Density of states near the Fermi level, degree of spin polarisation near the Fermi level, mean nearest-neighbour distance and net spin moment per atom for crystals of space group P3m1

For 10 crystals of space group P3m1, the table gives the density of states near the Fermi level, degree of spin polarisation near the Fermi level, mean nearest-neighbour distance and net spin moment per atom, as calculated with PBEsol in VASP.

\begin{tabular}{lrrrr}
\hline
crystal & DOS within 0.2 eV of the Fermi level (states/eV per atom) & degree of spin polarisation (\%) & mean nearest-neighbour distance (Å) & net moment per atom (μB) \\
\hline
InCoAgPd3 & 1.192 & 70 & 2.6452 & 0.33 \\
Fe3CoAu2 & 1.264 & 71 & 2.5261 & 1.61 \\
CoNiPt2 & 1.173 & 66 & 2.5067 & 0.80 \\
Co5Ni2Pt3 & 0.946 & 53 & 2.4725 & 1.06 \\
Co5Ru3 & 1.012 & 14 & 2.4600 & 0.81 \\
CrNiTeS & 0.584 & 41 & 2.4544 & 0.56 \\
Co3Ni2Pd & 1.077 & 69 & 2.4397 & 1.10 \\
Fe3Ni2Rh & 0.914 & 45 & 2.4237 & 1.72 \\
CoNi3PtGe & 1.279 & 54 & 2.3846 & 0.27 \\
HfCrC & 0.895 & 21 & 2.0772 & 0.21 \\
\hline
\end{tabular}

Of all entries, CoNi3PtGe has the highest density of states near the Fermi level and CrNiTeS the lowest: 1.279 states/eV per atom and 0.584 states/eV per atom. In most cases, the crystal with the higher degree of spin polarisation near the Fermi level also has the higher density of states near the Fermi level. This does not hold for InCoAgPd3 and CoNi3PtGe. The degree of spin polarisation near the Fermi level of InCoAgPd3, 70 %, exceeds the 54 % of CoNi3PtGe, but the density of states near the Fermi level of InCoAgPd3 is lower: 1.192 states/eV per atom against 1.279 states/eV per atom. The degree of spin polarisation near the Fermi level of Co5Ni2Pt3, 53 %, is close to that of CoNi3PtGe, 54 %. Their densities of states near the Fermi level, 0.946 states/eV per atom and 1.279 states/eV per atom, are not.